Computed values of density of states near the Fermi level and maximum atomic spin moment for point defects in crystals that contain nickel

Calculated values of density of states near the Fermi level and maximum atomic spin moment are given below for 6 point defects in crystals that contain nickel. All were obtained with PBE using SIESTA 5.4.2. All crystal structures had first been relaxed with LDA before the values were calculated.

| crystal | crystal structure | defect | DOS within 0.4 eV of the Fermi level (states/eV per atom) | max. spin moment of an atom (μB) |
|---|---|---|---|---|
| NiPd | R-3m | 6.25% Al | 1.326 | 0.80 |
| Co3Ni3Pt2 | P-4m2 | 8.33% Cu, +0.8% biaxial strain in the (001) plane | 1.151 | 1.77 |
| FeCoNi | Imm2 | B interstitial, cell of 28 atoms | 1.048 | 2.49 |
| MnNiP | P-62m | C-doped, cell of 27 atoms | 0.609 | 2.51 |
| Li2FeNiO4 | I-4m2 | Fe-on-Li antisite (site 1 of 2), cell of 32 atoms | 0.604 | 2.66 |
| NiCu9Pt2 | P4/mmm | 5.56% Mn | 0.404 | 3.58 |

The highest density of states near the Fermi level in the table is found for NiPd with 6.25% Al (1.326 states/eV per atom), the lowest for NiCu9Pt2 with 5.56% Mn (0.404 states/eV per atom). Sorting by density of states near the Fermi level gives the order by maximum atomic spin moment reversed, with no crystal out of place.